**Table: density of states near the Fermi level and work function of films with (100) faces**

Below are 10 films with (100) faces. For each one, the table gives density of states near the Fermi level and work function. The values come from vdW-DF calculations in SIESTA. The crystal structures were relaxed beforehand with PBE.

| crystal | crystal structure | film | DOS within 0.2 eV of the Fermi level (states/eV per atom) | work function (eV) |
|---|---|---|---|---|
| TaVP2(100) | Imm2 | 6.5 Å | 0.833 | 4.7 |
| TiPdSi2(100) | Pmn2_1 | 3.9 Å | 0.800 | 4.4 |
| TaWN2(100) | Imm2 | 5.8 Å | 0.634 | 4.3 |
| Al3Co5Cu5Sn2(100) | – | 7 Å, Sn at the surface | 0.870 | 4.2 |
| Al5As2N3(100) | I-4m2 | 5.3 Å | 0.102 | 4.1 |
| VAl3(100) | I4/mmm | 3.8 Å | 0.765 | 4.1 |
| Al3In2Co5Cu5(100) | – | 7 Å, In at the surface | 0.894 | 4.1 |
| Ti2Al3Co5Cu5(100) | – | 7 Å, Ti at the surface | 0.793 | 3.6 |
| ZrHfSi2(100) | P2_1/m | 10.6 Å | 0.509 | 3.4 |
| TaW(100) | Cmmm | 9.7 Å | 1.252 | 3.4 |

The highest density of states near the Fermi level in the table belongs to TaW(100). The lowest belongs to Al5As2N3(100). Knowing the work function of a crystal here does not help to guess its density of states near the Fermi level.